## Computed band gaps across crystals that contain germanium

The following table gathers 7 crystals that contain germanium, together with their band gaps as calculated at the PBE0 level in VASP 6.6.1. All calculations start from structures that were relaxed with PBE in a previous step. Only the mean atomic mass stands apart here, as it is obtained from the formula and not from the calculations.

```
crystal	mean atomic mass (u)	band gap (eV)
Si2Ge3Sn (I-4m2)	65	1.4
Si3Ge5 (P-43m)	56	1.6
HfZnCdGeO6 (R3)	52	4.7
Hf2SiGeO8 (P-1)	49	5.1
Li2TaNbGe2O10 (P2_1/m)	37	5.9
Li2In2SiGe3O12 (P1)	34	5.1
CdSi2GeO7 (C2)	32	5.4
```

The band gap ranges from 1.4 eV for Si2Ge3Sn up to 5.9 eV for Li2TaNbGe2O10. As a rule, though not without exceptions, the crystals whose band gap is larger are those whose mean atomic mass is lower. You can see an exception in Li2TaNbGe2O10 and Li2In2SiGe3O12: Li2TaNbGe2O10 has the larger band gap of the two, 5.9 eV compared with 5.1 eV, and still its mean atomic mass (37 u) is higher than that of Li2In2SiGe3O12 (34 u). Calculations of this kind do not show whether all of these crystals can actually be made, and some of them exist only on paper.